Table of density of states near the Fermi level and net spin moment per atom for crystals that contain cobalt

This table holds calculated density of states near the Fermi level and net spin moment per atom for 10 crystals that contain cobalt. The method is PW91, the program FLEUR. All structures had first been relaxed, using PBEsol. The mean atomic mass needs no calculation beyond the formula.

| crystal | structure | DOS within 0.2 eV of the Fermi level (states/eV per atom) | mean atomic mass (u) | net moment per atom (μB) |
|---|---|---|---|---|
| CoPdB | Ima2 | 0.934 | 58.72 | 0.25 |
| HfCoSi | half-Heusler | 1.400 | 88.50 | 0.27 |
| CoRu | R-3m | 1.358 | 80.00 | 0.46 |
| Al2Co3Pt3 | Fmmm | 1.074 | 102.00 | 0.58 |
| CoCuPd | P-3m1 | 0.925 | 76.30 | 0.63 |
| Co2NiRu | Cmmm | 1.379 | 69.41 | 0.83 |
| FeCoNi6 | P4/mmm | 1.264 | 58.37 | 1.04 |
| Fe4CoNi3 | I4/mmm | 0.875 | 57.30 | 1.63 |
| MnFeCo | Fmm2 | 1.539 | 56.57 | 1.69 |
| MnFe2Co | Immm | 0.946 | 56.39 | 1.93 |

The net spin moment per atom is largest for MnFe2Co and smallest for CoPdB, at 1.93 μB and 0.25 μB. Crystals with a higher mean atomic mass mostly have a smaller net spin moment per atom. One exception is Al2Co3Pt3. Its mean atomic mass is higher than that of CoPdB, 102.00 u against 58.72 u, but its net spin moment per atom is larger, 0.58 μB against 0.25 μB. The 4 crystals that contain iron have a mean net spin moment per atom of 1.57 μB, the others one of 0.50 μB.